Memo on estimated Vickers hardness and elastic constant C12 of crystals that contain aluminium

Below are the estimated Vickers hardness and elastic constant C12 for 15 crystals that contain aluminium. All values come from PET-OMat-S calculations that I ran in UPET.

| crystal | estimated Vickers hardness (GPa) | C12 (GPa) |
|---|---|---|
| Al5As4P (R3m) | 6.18 | 43.81 |
| Al4In4AsN7 (P3m1) | 8.32 | 85.85 |
| AlGa4Sb5 (I-4) | 4.54 | 26.47 |
| Al3GaIn2Sb6 (P3m1) | 3.51 | 32.12 |
| Al2InAsN2 (I-4m2) | 7.50 | 73.37 |
| AlB2AsP2 (I-4m2) | 12.36 | 36.82 |
| GaAlSb2 (R3m) | 4.39 | 28.60 |
| AlIn2P3 (P3m1) | 5.35 | 42.23 |
| Al2InSb2As (I-4m2) | 3.90 | 22.09 |
| AlInP2 (R3m) | 5.48 | 44.66 |
| AlGaIn3Sb5 (R3m) | 2.93 | 26.96 |
| AlInAs2 (P-4m2) | 4.72 | 22.82 |
| Al5Sb3As2 (I-4m2) | 4.79 | 22.02 |
| AlGa4P5 (I-4) | 7.46 | 43.07 |
| AlGa2In2As5 (I-4m2) | 4.72 | 21.98 |

Al4In4AsN7 has the highest elastic constant C12 in the table, at 85.85 GPa, and AlGa2In2As5 the lowest elastic constant C12, at 21.98 GPa. The data show a positive link between estimated Vickers hardness and elastic constant C12, although some crystals may not follow it. One exception is Al5Sb3As2: its estimated Vickers hardness is higher than that of Al3GaIn2Sb6 (4.79 GPa against 3.51 GPa), yet its elastic constant C12 is lower (22.02 GPa against 32.12 GPa). Al2InAsN2 and AlGa4P5 have nearly the same estimated Vickers hardness (7.50 GPa and 7.46 GPa) but clearly different elastic constants C12 (73.37 GPa and 43.07 GPa).